**Drude plasma energy, product of resistivity and mean free path and lattice parameter a for crystals of space group P4/nmm that contain molybdenum**

The table lists 7 crystals of space group P4/nmm that contain molybdenum with their Drude plasma energy, product of resistivity and mean free path and lattice parameter a, calculated with r2SCAN in the unnamed code.

```
crystal  Drude plasma energy (eV)  resistivity × mean free path (×10⁻¹⁶ Ω m²)   a (Å)
MoSiAs                       4.15                                        12.7  3.4553
MoSiGe                       2.16                                        62.9  3.2590
AgMo                         5.54                                         9.3  3.2545
NbMo                         7.98                                         7.0  3.2123
TiCuMo                       4.60                                        11.6  3.1390
TaMoN                        4.39                                        12.6  3.0773
RuMoN                        5.65                                         7.5  2.8335
```

The Drude plasma energy and the product of resistivity and mean free path order the crystals in exactly opposite directions. NbMo has the highest Drude plasma energy (7.98 eV) and MoSiGe the lowest Drude plasma energy (2.16 eV).